Here are the calculated gap between filled and empty levels and maximum shift of a host atom of 10 point defects in crystals that contain hafnium. Method: PBE+D3(BJ), run in the unnamed code.

```
crystal	crystal structure	defect	gap between filled and empty levels (eV)	max. shift of a host atom (Å)
HfSnS4	P-3m1	Hf-on-Sn antisite, cell of 24 atoms	0.4	0.016
Hf3TiSe4S4	P3m1	S-on-Se antisite (site 1 of 4), cell of 48 atoms	0.1	0.026
HfBrN	Pmmn	N-on-Br antisite, cell of 24 atoms	0.2	0.070
ZrHf2Se6	R-3	Zr interstitial, cell of 37 atoms	0.0	0.121
ZrHf2S6	C2/m	H interstitial, cell of 28 atoms	0.0	0.127
HfS2	CdI2 type	Hf interstitial, cell of 28 atoms	0.0	0.165
ZrHf4Ti3S16	P-3m1	Li interstitial, cell of 25 atoms	0.0	0.176
HfSnSe2S2	P3m1	Hf interstitial, cell of 25 atoms	0.0	0.306
ZrHfBr8	P2	Br vacancy (site 4 of 4), cell of 29 atoms	0.3	0.435
Hf2SeS3	P3m1	S interstitial, cell of 25 atoms	0.6	1.040
```

Of all crystals here, the S interstitial in Hf2SeS3 has the largest maximum shift of a host atom (1.040 Å) and the Hf-on-Sn antisite in HfSnS4 the smallest maximum shift of a host atom (0.016 Å). In this set, the gap between filled and empty levels does not follow the maximum shift of a host atom in any clear way.